For 10 crystals that contain barium, the table gives mean nearest-neighbour distance and maximum atomic spin moment. The values come from PBEsol calculations run in VASP 6.6.1.

```
crystal      structure  mean nearest-neighbour distance (Å)  max. spin moment of an atom (μB)
BaCrSb2         I4/mmm                                 2.99                               3.1
BaFe2BiP          I4mm                                 2.48                               0.2
Ba2Fe4P3Br3       Amm2                                 2.46                               2.4
Ba3Mn2S8          R-3m                                 2.32                               1.7
BaCoSO            Cmcm                                 2.23                               2.2
BaFeSn2O6       P4/mmm                                 2.17                               3.6
Ba2VSbO6        P4/mmm                                 2.17                               1.3
BaNdV2O5        P4/mmm                                 2.09                               3.0
BaSrMn2O6       P4/mmm                                 2.07                               2.6
BaMgIrO4          I4mm                                 2.04                               0.5
```

Maximum atomic spin moment ranges from 0.2 μB for BaFe2BiP up to 3.6 μB for BaFeSn2O6. Maximum atomic spin moment does not follow mean nearest-neighbour distance in any clear way here. Close in mean nearest-neighbour distance, at 2.07 Å and 2.04 Å, the crystals BaSrMn2O6 and BaMgIrO4 are far apart in maximum atomic spin moment, at 2.6 μB and 0.5 μB. Not every crystal listed is known to be makeable. Calculations of this kind cannot decide that, and some exist only on paper.